For 11 crystals that contain tantalum, the formation energy and net spin moment per atom were calculated with PBE, using VASP 6.6.1. The values are given in the table below.

```
crystal     structure  formation energy (eV/atom)  net moment per atom (μB)
CeTaPb2O6          R3                       -2.28                      0.10
TaVFe            Amm2                       -0.22                      0.20
ScTaFe4         P-3m1                       -0.23                      0.98
Ta3V7P6         P-62m                       -0.78                      0.00
Ti2TaCo8Ni       Pmm2                       -0.27                      0.50
TaVSe5           I4mm                       -0.24                      0.12
Ta3Al2FeC       Fd-3m                       -0.54                      0.00
TaIn6Mo        P4/mmm                        0.29                      0.12
Ta3MnAl2B       Fd-3m                       -0.45                      0.12
Ta3Fe3C         Fd-3m                       -0.34                      0.61
TaNiB2           Pnma                       -0.64                      0.00
```

Taken together, the 4 crystals that contain iron give a mean net spin moment per atom of 0.45 μB, the remaining ones a mean of 0.14 μB. Crystals with a larger net spin moment per atom mostly have a higher formation energy as well. This does not hold for Ta3Fe3C and TaIn6Mo. The net spin moment per atom of Ta3Fe3C is larger (0.61 μB against 0.12 μB), but its formation energy is lower (-0.34 eV/atom against 0.29 eV/atom).